Crystals that contain barium: effective electron mass, density and volume per atom

Below are the effective electron mass, density and volume per atom of 8 crystals that contain barium, all calculated in Quantum ESPRESSO at the PBEsol level.

```
crystal             electron mass (mₑ)  density (g/cm³)  volume per atom (Å³)
Ba4S3O (Pm-3m)                    0.43              4.6                29.681
BaLiTeF (P4/nmm)                  0.48              5.0                23.983
Ba3Bi2O6 (I4/mmm)                 0.60              7.3                19.075
BaSr2Al3Si3H3 (R3)                0.26              3.5                19.052
BaGa2O4 (Cc)                      0.36              5.1                15.707
BaSrTi2O6 (R3m)                   0.77              5.6                12.302
BaCaTi2O6 (P4/mmm)                0.56              5.1                11.963
BaCaLi2H6 (Fm-3m)                 0.41              3.0                10.823
```

Crystals with a higher density mostly have a larger effective electron mass as well. Compare BaGa2O4 and Ba4S3O: the density is 5.1 g/cm³ against 4.6 g/cm³, so higher for BaGa2O4, but the effective electron mass of BaGa2O4, 0.36 mₑ, is smaller than the 0.43 mₑ of Ba4S3O. The 5 crystals that contain oxygen have a mean effective electron mass of 0.54 mₑ, the others one of 0.38 mₑ. The effective electron mass is largest for BaSrTi2O6, at 0.77 mₑ, and smallest for BaSr2Al3Si3H3, at 0.26 mₑ. Some of these crystals exist only on paper, and calculations like these do not show which of them can be made.